### Outward shift of the neighbours, defect formation energy and maximum shift of a host atom of point defects in crystals that contain hafnium

Calculations with PBE in VASP 6.6.1 gave the outward shift of the neighbours, defect formation energy and maximum shift of a host atom of the 15 point defects in crystals that contain hafnium listed here.

| crystal | crystal structure | defect | mean outward shift of neighbours (Å) | defect formation energy (eV) | max. shift of a host atom (Å) |
|---|---|---|---|---|---|
| HfC | P6_3mc | Hf vacancy (site 2 of 2), cell of 31 atoms | 0.266 | 7.492 | 0.60 |
| HfSiO4 | I-4m2 | O vacancy, +1% biaxial strain in the (001) plane, cell of 23 atoms | −0.321 | 5.911 | 0.32 |
| HfTaAlC | P-3m1 | Hf vacancy, cell of 31 atoms | 0.081 | 5.540 | 0.09 |
| HfCdO3 | R32 | O vacancy (2-fold site), cell of 29 atoms | 0.277 | 5.102 | 0.62 |
| Hf4Ni4Si3Ge | P-43m | Ni-on-Hf antisite (site 1 of 2), cell of 24 atoms | −0.081 | 4.016 | 0.08 |
| ZrHf2CN2 | Imm2 | N vacancy (site 2 of 2), cell of 29 atoms | 0.061 | 3.266 | 0.07 |
| Hf5CN4 | I4/m | Hf vacancy (next to 2 C and 4 N), cell of 29 atoms | 0.095 | 3.145 | 0.13 |
| HfTi4N5 | C2/m | N vacancy (next to 6 Ti), cell of 29 atoms | 0.107 | 2.704 | 0.12 |
| HfTi3CN3 | P4/mmm | N vacancy (next to 6 Ti), cell of 31 atoms | 0.150 | 2.036 | 0.16 |
| HfTiS4 | Pc | Ti-on-Hf antisite, cell of 24 atoms | −0.060 | 1.008 | 0.09 |
| HfSn3S8 | R-3m | S vacancy (next to 3 Sn), cell of 23 atoms | 0.060 | 0.975 | 0.54 |
| Hf3TaSi8 | C222 | Ta-on-Hf antisite (next to 4 Hf and 10 Si), cell of 24 atoms | −0.016 | 0.263 | 0.03 |
| ZrHf5N6 | P-3m1 | Zr-on-Hf antisite (site 2 of 3), cell of 36 atoms | 0.041 | −0.082 | 0.04 |
| Zr2HfTiN4 | P4/mmm | Hf-on-Ti antisite, cell of 32 atoms | −0.002 | −0.330 | 0.03 |
| Hf3TiC4 | Cmmm | Hf-on-Ti antisite, cell of 32 atoms | 0.039 | −0.437 | 0.04 |

The highest defect formation energy was found for the Hf vacancy in HfC, at 7.492 eV. The lowest defect formation energy belonged to the Hf-on-Ti antisite in Hf3TiC4, at −0.437 eV. Crystals with a higher defect formation energy mostly had a larger maximum shift of a host atom as well. The Ni-on-Hf antisite in Hf4Ni4Si3Ge and the S vacancy in HfSn3S8 did not follow this tendency. The Ni-on-Hf antisite in Hf4Ni4Si3Ge had the higher defect formation energy of the two (4.016 eV against 0.975 eV), but its maximum shift of a host atom of 0.08 Å was smaller than the 0.54 Å of the S vacancy in HfSn3S8. The Hf vacancy in HfTaAlC also departed from the tendency when compared with the N vacancy in HfTi3CN3. Its defect formation energy was higher (5.540 eV against 2.036 eV), but its maximum shift of a host atom was smaller (0.09 Å against 0.16 Å). Averaged over the 5 crystals that contain titanium, the defect formation energy was 0.996 eV. For the remaining crystals the mean was 3.563 eV.

All defects were treated as neutral. Their energies referred to atoms exchanged with the pure elements.